The table below lists the density of states near the Fermi level and work function of 12 films that contain carbon, all calculated with PBE in CP2K 2026.2. The crystal structures were relaxed beforehand with PBEsol, a different method from the one used for these values.

```
crystal         crystal structure    film  DOS within 0.2 eV of the Fermi level (states/eV per atom)  work function (eV)
Zr2CN(11-20)                 R-3m   8.2 Å                                                       0.26                3.08
Ti2CN(110)                 P4/mmm   4.2 Å                                                       0.36                3.23
Zr4CN3(010)                  C2/m   4.8 Å                                                       0.65                3.36
Hf4CN(010)                   Cmmm   3.8 Å                                                       0.92                3.63
ZrHf4C5(110)                 C2/m  12.3 Å                                                       0.19                3.69
Ta4VC5(010)                  Immm   6.6 Å                                                       0.37                3.75
HfNbCN(11-20)                P3m1   9.3 Å                                                       0.53                3.76
TiNbAlC(10-10)              P-3m1  10.6 Å                                                       0.64                3.76
ZrC(001)                rock salt  11.7 Å                                                       0.18                4.09
W6C5(110)                    C2/m   4.4 Å                                                       0.53                4.31
MoC(110)              zinc blende   9.9 Å                                                       0.59                4.83
WSiC2(11-20)                 P3m1   6.2 Å                                                       0.28                4.85
```

Sorted from the highest density of states near the Fermi level to the lowest density of states near the Fermi level, the list starts with Hf4CN(010) at 0.92 states/eV per atom and ends with ZrC(001) at 0.18 states/eV per atom. We looked for a trend between the density of states near the Fermi level and the work function here and found none worth stating.